Table of substitution energy and distance to the site's neighbours for point defects in crystals that contain oxygen

We look at 14 point defects in crystals that contain oxygen. The table gives their substitution energy and distance to the site's neighbours. The values were calculated in VASP with LDA.

\begin{tabular}{lrrrr}
\hline
crystal & crystal structure & defect & substitution energy (eV) & mean distance to neighbours (Å) \\
\hline
Mg7ZnO8 & Cmmm & F-doped, cell of 32 atoms & 2.50 & 2.20 \\
VO2 & P4\_2/mnm & Nb-doped, cell of 24 atoms & -0.99 & 1.97 \\
Al2O3 & R-3 & In-doped, cell of 40 atoms & 5.14 & 2.09 \\
Cu2O & Pn-3m & F-doped, cell of 24 atoms & 1.73 & 1.96 \\
Sr2CuO4 & I4/mmm & Zn-doped, cell of 35 atoms & -0.56 & 1.96 \\
MgZn2CdO4 & Pmm2 & Ga-doped, −3\% biaxial strain in the (100) plane, cell of 32 atoms & -1.94 & 1.86 \\
BaZrO3 & cubic perovskite & Sn-doped, cell of 40 atoms & 5.17 & 2.07 \\
BaTiO3 & Amm2 & Cs-doped, +1\% biaxial strain in the (001) plane, cell of 30 atoms & 5.42 & 2.88 \\
Cu4SeO & P-43m & Bi-doped, cell of 24 atoms & 1.65 & 2.52 \\
Zr3HfO8 & Pmm2 & F-doped, cell of 24 atoms & 1.54 & 2.41 \\
CuAuO & Cmme & Zn-doped, cell of 24 atoms & -0.96 & 1.90 \\
SrTiO3 & cubic perovskite & Ni-doped, cell of 40 atoms & 8.20 & 1.87 \\
Ba2CaIrO6 & Fm-3m & K-doped, cell of 30 atoms & 3.40 & 2.95 \\
FeH2SO5 & C2/c & Cl-doped, cell of 36 atoms & 3.91 & 1.70 \\
\hline
\end{tabular}

There is no clear connection between the distance to the site's neighbours and the substitution energy in these data. Split the table in two. The 3 crystals that contain barium have a mean substitution energy of 4.66 eV. The rest have 1.84 eV. Ni-doped SrTiO3 has the highest substitution energy in the table, 8.20 eV. The lowest substitution energy belongs to Ga-doped MgZn2CdO4, with -1.94 eV. A similar distance to the site's neighbours does not mean a similar substitution energy. Zn-doped CuAuO and Ni-doped SrTiO3 show this. Their distance to the site's neighbours values are 1.90 Å and 1.87 Å. Their substitution energy values are -0.96 eV and 8.20 eV.